Density of states near the Fermi level, formation energy and volume per atom of crystals that contain carbon

Using CP2K with LDA, we calculated the density of states near the Fermi level, formation energy and volume per atom for 15 crystals that contain carbon. The table shows what came out.

\begin{tabular}{lrrrr}
\hline
crystal & structure & DOS within 0.2 eV of the Fermi level (states/eV per atom) & formation energy (eV/atom) & volume per atom (Å³) \\
\hline
Si3Sn2C & P3m1 & 0.143 & 0.4031 & 19.97 \\
Zr5C2N3 & R-3m & 0.231 & -1.7549 & 11.94 \\
Si4GeC3 & P-4m2 & 0.176 & 0.0828 & 12.02 \\
Si2Ge3Sn2C & R3m & 0.147 & 0.5161 & 20.94 \\
Si3Sn3C2 & P3m1 & 0.325 & 0.2964 & 17.13 \\
SiGe2C2 & R3m & 0.238 & 0.7319 & 12.68 \\
Ge3Sn4C & Amm2 & 0.126 & 0.4172 & 23.93 \\
Mg2Co3Ni3C2 & P4mm & 0.668 & -0.0828 & 10.27 \\
Sn2CS2 & I4/mmm & 0.267 & 0.5331 & 17.34 \\
ZrTiC2 & R-3m & 0.150 & -0.8787 & 11.05 \\
AlNi3C & Pm-3m & 0.392 & -0.2290 & 10.06 \\
Ti4AlSiC2 & P-6m2 & 0.367 & -0.8418 & 12.76 \\
ZrTiC2 & C2/m & 0.150 & -0.8618 & 11.09 \\
Cr4GaTlC2 & P-6m2 & 0.977 & -0.0165 & 11.47 \\
Cr4GaInC2 & P-6m2 & 0.904 & -0.1113 & 11.20 \\
\hline
\end{tabular}

Of the crystals in the table, Ge3Sn4C has the largest volume per atom, at 23.93 Å³, and AlNi3C has the smallest volume per atom, at 10.06 Å³. Crystals with a higher formation energy mostly have a larger volume per atom as well. Not every pair fits. Mg2Co3Ni3C2 has a formation energy of -0.0828 eV/atom and Zr5C2N3 one of -1.7549 eV/atom, so the formation energy of Mg2Co3Ni3C2 is higher, but the volume per atom of Mg2Co3Ni3C2 is smaller: 10.27 Å³, compared with 11.94 Å³ for Zr5C2N3.